# Computed values: substitution energy and distance to the site's neighbours of gallium-doped crystals

The table lists the substitution energy and distance to the site's neighbours of 14 gallium-doped crystals. All values were calculated with r2SCAN in VASP.

| crystal | crystal structure | defect | substitution energy (eV) | mean distance to neighbours (Å) |
|---|---|---|---|---|
| RuO2 | P4_2/mnm | Ga-doped, cell of 24 atoms | −1.4 | 1.98 |
| Ge4SnC | P3m1 | Ga-doped, cell of 24 atoms | −0.8 | 2.40 |
| InN | wurtzite | Ga-doped, cell of 36 atoms | −0.8 | 1.99 |
| CaZn2O3 | P3m1 | Ga-doped, cell of 24 atoms | 0.0 | 1.92 |
| Ge | diamond | Ga-doped, cell of 32 atoms | 0.1 | 2.43 |
| KHgAs | P6_3/mmc | Ga-doped, cell of 24 atoms | 0.2 | 2.49 |
| SrAl2Si2 | P-3m1 | Ga-doped, cell of 30 atoms | 0.2 | 2.54 |
| WMoSi3Ge | P4mm | Ga-doped, cell of 24 atoms | 0.4 | 2.68 |
| Ti3Co3SiGe2 | P-6 | Ga-doped, cell of 27 atoms | 0.4 | 2.49 |
| AlNi | CsCl type | Ga-doped, cell of 32 atoms | 0.6 | 2.48 |
| MgAlB4 | Immm | Ga-doped, cell of 24 atoms | 1.5 | 2.45 |
| VB2 | P6/mmm | Ga-doped, cell of 24 atoms | 4.3 | 1.93 |
| MgCdC2O6 | R-3 | Ga-doped, cell of 40 atoms | 5.2 | 1.99 |
| Na2CdSiO4 | C222_1 | Ga-doped, cell of 32 atoms | 6.2 | 1.84 |

Here the distance to the site's neighbours does not follow the substitution energy in any clear pattern. Ga-doped WMoSi3Ge has the largest distance to the site's neighbours in the table, at 2.68 Å. Ga-doped Na2CdSiO4 has the smallest, at 1.84 Å.

The defects considered are neutral. Energies use the pure elements as the source and sink of atoms.